Computed values of change in volume per atom and distance to the site's neighbours for point defects in crystals that contain selenium

Calculated values of change in volume per atom and distance to the site's neighbours are given below for 13 point defects in crystals that contain selenium. All were obtained with PBE+D3(BJ) using GPAW.

\begin{tabular}{lrrrr}
\hline
crystal & crystal structure & defect & change in volume (\%) & mean distance to neighbours (Å) \\
\hline
Se & P3\_121 & 11.1\% Br & 3.788 & 2.90 \\
CrMoSe2S2 & P3m1 & 25\% I & 3.117 & 2.84 \\
SnSe2 & CdI2 type & Cl-doped, cell of 27 atoms & -1.216 & 2.81 \\
ZrSe2 & CdI2 type & 25\% Lu, +0.75\% biaxial strain in the (0001) plane & -0.512 & 2.75 \\
NbWSe4 & P-6m2 & In-doped, cell of 24 atoms & 3.533 & 2.70 \\
GaInSe2 & P-6m2 & Hg-doped, cell of 32 atoms & -1.301 & 2.70 \\
ZrSnSe2S2 & P2/m & 25\% P & -3.404 & 2.61 \\
Hf2TiSe3S3 & P3m1 & Cl-doped, cell of 36 atoms & 0.672 & 2.59 \\
Mo2TeSe3 & Pmn2\_1 & V-doped, cell of 24 atoms & -0.485 & 2.57 \\
Ga2TeSe & P3m1 & 12.5\% Zn & -1.904 & 2.55 \\
HfSe2 & CdI2 type & P-doped, −0.75\% biaxial strain in the (0001) plane, cell of 27 atoms & -1.373 & 2.54 \\
In2SeS & P-6m2 & 25\% Si, +0.8\% biaxial strain in the (0001) plane & -3.665 & 2.49 \\
GaSe & P6\_3/mmc & Zn-doped, −0.8\% biaxial strain in the (0001) plane, cell of 32 atoms & -2.060 & 2.43 \\
\hline
\end{tabular}

The distance to the site's neighbours is mostly larger where the change in volume per atom is larger. An exception is formed by Cl-doped Hf2TiSe3S3 and Cl-doped SnSe2: the change in volume per atom of Cl-doped Hf2TiSe3S3 (0.672 %) is larger than that of Cl-doped SnSe2 (-1.216 %), yet its distance to the site's neighbours (2.59 Å) is smaller than that of Cl-doped SnSe2 (2.81 Å). The distance to the site's neighbours ranges from 2.43 Å for Zn-doped GaSe to 2.90 Å for Se with 11.1% Br.